The table below gives the calculated band gap, ionisation energy and electron affinity of 10 sheets that contain selenium, obtained with PBE in VASP 6.6.1. Relaxation of the structures had been done with PBEsol ahead of these runs.

| crystal | band gap (eV) | ionisation energy (eV) | electron affinity (eV) |
|---|---|---|---|
| GeSnSb4Se8 | 0.326 | 5.096 | 4.8 |
| SrSbSe2Cl | 0.367 | 5.355 | 5.0 |
| PtSnSe3S | 0.806 | 5.407 | 4.6 |
| Sb2Se3 | 0.543 | 5.358 | 4.8 |
| Hf4SeS7 | 1.008 | 6.145 | 5.1 |
| ZrHfSe3S | 0.421 | 5.591 | 5.2 |
| Zr2SeS3 | 0.720 | 5.987 | 5.3 |
| HfSe2 | 0.495 | 5.437 | 4.9 |
| Zr2HfSeS5 | 0.973 | 6.167 | 5.2 |
| MnGeP2Se6 | 0.570 | 4.926 | 4.4 |

Crystals with a larger electron affinity tend to have a higher ionisation energy as well. One exception is SrSbSe2Cl, whose electron affinity of 5.0 eV is larger than the 4.6 eV of PtSnSe3S, whilst its ionisation energy, 5.355 eV, is lower than 5.407 eV. The mean electron affinity is 5.2 eV for the 3 crystals that contain zirconium and 4.8 eV for the others. The largest electron affinity belongs to Zr2SeS3 (5.3 eV), the smallest electron affinity to MnGeP2Se6 (4.4 eV).